We calculated the band gap and elastic constant C11 of 11 crystals that contain scandium with PBE in the unnamed code. The results are collected in the table below.

| crystal | structure | band gap (eV) | C11 (GPa) |
|---|---|---|---|
| Sc2VN3 | P-3m1 | 0.0 | 455.6 |
| ScBO3 | R-3c | 4.2 | 320.8 |
| ScZn4InO7 | P6_3/mmc | 1.2 | 211.3 |
| ScGaN2 | P3m1 | 2.1 | 244.9 |
| Sc3GaN4 | P-43m | 1.9 | 178.2 |
| LiY6Sc | P-6m2 | 0.0 | 64.3 |
| Sc4Ti3O12 | R-3 | 2.6 | 358.6 |
| ScIn3 | Cu3Au type | 0.0 | 86.5 |
| Sc2AlN3 | I4/mmm | 0.3 | 420.9 |
| YSc4N5 | I4/mmm | 0.0 | 377.6 |
| ScGaIn2O6 | P-6m2 | 1.7 | 247.9 |

For these crystals, the band gap and the elastic constant C11 are not related in any obvious way. If we take the 4 crystals that contain oxygen, their average band gap is 2.4 eV. The remaining crystals average 0.6 eV.